### Computed outward shift of the neighbours, defect formation energy and maximum shift of a host atom in a set of tin vacancies

The following values of outward shift of the neighbours, defect formation energy and maximum shift of a host atom were obtained by calculation for 17 tin vacancies. All calculations used PET-OMat-S as implemented in UPET.

```
crystal     crystal structure                                                defect  mean outward shift of neighbours (Å)  defect formation energy (eV)  max. shift of a host atom (Å)
MgZnSn2O6                  R3            Sn vacancy (site 2 of 2), cell of 39 atoms                                   0.3                         9.561                           0.33
SnSiO4                P-42_1m                          Sn vacancy, cell of 23 atoms                                   0.1                         9.487                           0.11
Sn3N4                    P31c            Sn vacancy (site 1 of 2), cell of 27 atoms                                   0.0                         8.563                           0.55
SnSeS                     R3m            Sn vacancy (site 2 of 2), cell of 23 atoms                                   0.0                         4.991                           0.08
Zr3Sn                   Pm-3n                          Sn vacancy, cell of 31 atoms                                   0.0                         3.905                           0.03
Si4SnC5                   R3m                          Sn vacancy, cell of 39 atoms                                   0.0                         3.819                           0.20
Ti5Sn3               P6_3/mcm                          Sn vacancy, cell of 31 atoms                                  -0.1                         3.274                           0.36
Si3Sn                     R3m                          Sn vacancy, cell of 27 atoms                                  -0.5                         2.241                           0.72
LiSn2SbO6                  R3            Sn vacancy (site 2 of 2), cell of 29 atoms                                   0.3                         1.932                           0.86
SnPb2Se3                P-3m1                          Sn vacancy, cell of 23 atoms                                   0.0                         1.411                           0.08
CuSn                NiAs type                          Sn vacancy, cell of 31 atoms                                   0.1                         1.238                           0.10
PtSn2                fluorite                          Sn vacancy, cell of 23 atoms                                   0.1                         0.727                           0.16
CdSnTeSe                  R3m                          Sn vacancy, cell of 27 atoms                                   0.2                         0.714                           0.30
AgSn2                fluorite                          Sn vacancy, cell of 23 atoms                                   0.0                         0.665                           0.10
Sn3TeSe2                P-3m1  Sn vacancy (next to 3 Se and 3 Te), cell of 23 atoms                                   0.1                         0.645                           0.15
Si4Ge5Sn3                P3m1  Sn vacancy (next to 3 Ge and 1 Si), cell of 35 atoms                                  -0.7                         0.581                           2.58
La3Co4Sn13              Pm-3n           Sn vacancy (12-fold site), cell of 39 atoms                                   0.0                         0.191                           0.03
```

A plot of the outward shift of the neighbours against the defect formation energy for these crystals would show no clear trend.

The defects considered carry no charge, and the pure elements serve as the reference for added or removed atoms.